Table of maximum zone-centre phonon frequency without LO shift and shear modulus for crystals of space group Cm

We calculated the maximum zone-centre phonon frequency without LO shift and shear modulus of 10 crystals of space group Cm with PET-OMat-S in UPET. The results are collected in the table.

\begin{tabular}{lrr}
\hline
crystal & max. phonon at Γ, no LO shift (cm⁻¹) & shear modulus (GPa) \\
\hline
Bi2Sb2Te3Se3 & 173.3 & 9 \\
AlIn4Sb2As3 & 316.4 & 24 \\
CdCu2PbTeS3 & 263.0 & 18 \\
SiGeSn2 & 425.6 & 33 \\
AlIn4As5 & 320.9 & 28 \\
Y3Al5N8 & 810.2 & 53 \\
Sc4Al3N7 & 692.6 & 148 \\
In6PN5 & 540.3 & 44 \\
KScAl2Au2 & 322.4 & 18 \\
GeSn6C5 & 584.9 & 64 \\
\hline
\end{tabular}

Y3Al5N8 shows the highest maximum zone-centre phonon frequency without LO shift in the table, 810.2 cm⁻¹, while Bi2Sb2Te3Se3 shows the lowest, 173.3 cm⁻¹. The maximum zone-centre phonon frequency without LO shift and the shear modulus tend to rise together: a higher maximum zone-centre phonon frequency without LO shift usually comes with a higher shear modulus. KScAl2Au2 and AlIn4Sb2As3 run against this tendency. The maximum zone-centre phonon frequency without LO shift is 322.4 cm⁻¹ for KScAl2Au2 and 316.4 cm⁻¹ for AlIn4Sb2As3, but the shear modulus of KScAl2Au2, 18 GPa, is lower than that of AlIn4Sb2As3, 24 GPa. Averaged over the 3 crystals that contain nitrogen, the maximum zone-centre phonon frequency without LO shift is 681.0 cm⁻¹, compared with 343.8 cm⁻¹ for the rest. The calculations leave open whether all of these crystals can be made. Some of them have only been proposed on paper.